### Exercise: comparing Fermi velocity and elastic constant C44 across crystals of the Cu3Au type

We start from a table of 7 crystals of the Cu3Au type. The columns give the Fermi velocity and elastic constant C44, which were obtained from PBE calculations run in VASP 6.6.1.

```
crystal	mean Fermi velocity (×10⁵ m/s)	C44 (GPa)
ZrAl3	7.377	73
Al3Rh	5.993	43
VZn3	3.547	86
GaPt3	3.391	95
Co3Ag	2.965	104
Ni3Au	2.174	94
Ni3Si	1.633	131
```

Here the two properties run against each other: where the elastic constant C44 is higher, the Fermi velocity is usually lower. A departure from this is found for ZrAl3 and Al3Rh. Although the elastic constant C44 of ZrAl3 is higher (73 GPa versus 43 GPa), its Fermi velocity is higher (7.377 ×10⁵ m/s versus 5.993 ×10⁵ m/s). If we sort by Fermi velocity, ZrAl3 comes out on top with 7.377 ×10⁵ m/s and Ni3Si ends up last with 1.633 ×10⁵ m/s.